# A table of calculated maximum atomic spin moment, work function and density of states near the Fermi level for films that contain cobalt

Calculations with r2SCAN in the unnamed plane-wave code gave the maximum atomic spin moment, work function and density of states near the Fermi level for 7 films that contain cobalt, which are tabulated below. The geometries were taken from an earlier relaxation with LDA.

| crystal | crystal structure | film | max. spin moment of an atom (μB) | work function (eV) | DOS within 0.2 eV of the Fermi level (states/eV per atom) |
|---|---|---|---|---|---|
| Co2Pt3Ir(11-20) | – | 8 Å, Ir at the surface | 2.127 | 5.109 | 0.908 |
| Co2NiPt3(11-20) | – | 8 Å, Ni at the surface | 2.110 | 4.763 | 0.912 |
| Fe3CoB2(110) | Fmm2 | 3.5 Å | 2.627 | 4.149 | 0.530 |
| FeCo2Pt3(11-20) | – | 8 Å, Fe at the surface | 3.318 | 4.747 | 0.804 |
| Co2Ni2Pd(110) | I4mm | 3.5 Å | 2.126 | 4.788 | 0.945 |
| FeCo2Pt(010) | C2/m | 7.7 Å | 3.148 | 4.402 | 0.872 |
| CoPt(11-20) | R-3m | 6.6 Å | 2.156 | 4.762 | 0.914 |

The maximum atomic spin moment ranged from 2.110 μB for Co2NiPt3(11-20) to 3.318 μB for FeCo2Pt3(11-20). Crystals with a larger maximum atomic spin moment mostly showed a smaller work function. Against this tendency, the maximum atomic spin moment of Co2Pt3Ir(11-20) (2.127 μB) exceeded that of Co2NiPt3(11-20) (2.110 μB), while the work function of Co2Pt3Ir(11-20), at 5.109 eV, was larger than that of Co2NiPt3(11-20), at 4.763 eV. Averaged over the 3 crystals that contain iron, the maximum atomic spin moment was 3.031 μB. The remaining crystals averaged 2.130 μB.